This entry holds the mean nearest-neighbour distance and density of states near the Fermi level of 10 sheets that contain tungsten, as calculated with PBEsol in GPAW 26.7.0.

| crystal | mean nearest-neighbour distance (Å) | DOS within 0.2 eV of the Fermi level (states/eV per atom) |
|---|---|---|
| Pt2WS6 | 2.3846 | 0.62 |
| VW2Se2S4 | 2.3916 | 0.47 |
| WAsBr | 2.5830 | 0.22 |
| NbW2Se3S3 | 2.4489 | 0.45 |
| HfWTe3S | 2.5935 | 0.47 |
| WSO6 | 1.7113 | 0.22 |
| CrWGe2Te6 | 2.5976 | 0.76 |
| WMo3Te7Se | 2.6919 | 0.30 |
| ZrWSeS3 | 2.4564 | 0.51 |
| ReWSe2S2 | 2.4221 | 0.44 |

Sorting by mean nearest-neighbour distance does not bring the densities of states near the Fermi level into any recognisable order. The largest mean nearest-neighbour distance in the table belongs to WMo3Te7Se (2.6919 Å), the smallest to WSO6 (1.7113 Å).